Results for crystals of three elements: maximum zone-centre phonon frequency without LO shift, volume per atom, minimum direct gap and refractive index

For 7 crystals of three elements, maximum zone-centre phonon frequency without LO shift, volume per atom, minimum direct gap and refractive index were calculated with PBEsol using the unnamed code. The results are given below.

| crystal | structure | max. phonon at Γ, no LO shift (cm⁻¹) | volume per atom (Å³) | minimum direct gap (eV) | long-wavelength refractive index |
|---|---|---|---|---|---|
| TiGeO4 | I-4m2 | 743.06 | 11.04 | 2.66 | 2.310 |
| HfSn3O8 | P-42m | 705.52 | 11.29 | 1.75 | 2.308 |
| SrZn2O3 | Immm | 579.70 | 12.18 | 1.91 | 2.156 |
| SiPb2O4 | I4/mmm | 653.19 | 12.74 | 2.10 | 2.610 |
| ThLi2N2 | P-3 | 559.67 | 12.78 | 2.25 | 2.671 |
| RbTaO3 | cubic perovskite | 483.75 | 13.02 | 2.50 | 2.394 |
| CaTiF6 | Fm-3m | 641.68 | 17.40 | 4.89 | 1.468 |

The largest volume per atom in the table belongs to CaTiF6 (17.40 Å³), the smallest to TiGeO4 (11.04 Å³). Maximum zone-centre phonon frequency without LO shift and volume per atom tend to move in opposite directions here. Crystals with a higher maximum zone-centre phonon frequency without LO shift mostly show a smaller volume per atom. The tendency does not hold for CaTiF6 compared with ThLi2N2. With maximum zone-centre phonon frequency without LO shift values of 641.68 cm⁻¹ and 559.67 cm⁻¹, their volumes per atom are 17.40 Å³ and 12.78 Å³, so the volume per atom of CaTiF6 is larger.